## Calculated values of gap between filled and empty levels and maximum atomic spin moment for point defects in crystals that contain zinc

Using HSEsol in the unnamed plane-wave code, we calculated the gap between filled and empty levels and maximum atomic spin moment of 6 point defects in crystals that contain zinc, which the table below summarizes. The crystal structures had been relaxed with PBEsol before these calculations.

```
crystal     crystal structure                                                                 defect  gap between filled and empty levels (eV)  max. spin moment of an atom (μB)
MgZn2O3                 I-4m2  Mg vacancy, −2.4% biaxial strain in the (001) plane, cell of 29 atoms                                       0.0                              0.35
ZnGa2O4                spinel                                           Zn vacancy, cell of 27 atoms                                       1.0                              0.46
CaZn5O6                  P3m1                             Zn vacancy (site 3 of 5), cell of 35 atoms                                       0.0                              0.46
MgZn4Cd3O8                 Cm                                                               12.5% Cu                                       1.9                              0.75
ZnSe2O5                  Pbcn                                              N-doped, cell of 32 atoms                                       1.2                              0.47
MgZnO2                 Pmc2_1                                             Cu-doped, cell of 32 atoms                                       3.0                              0.76
```

Crystals with a larger gap between filled and empty levels tend to have a larger maximum atomic spin moment as well.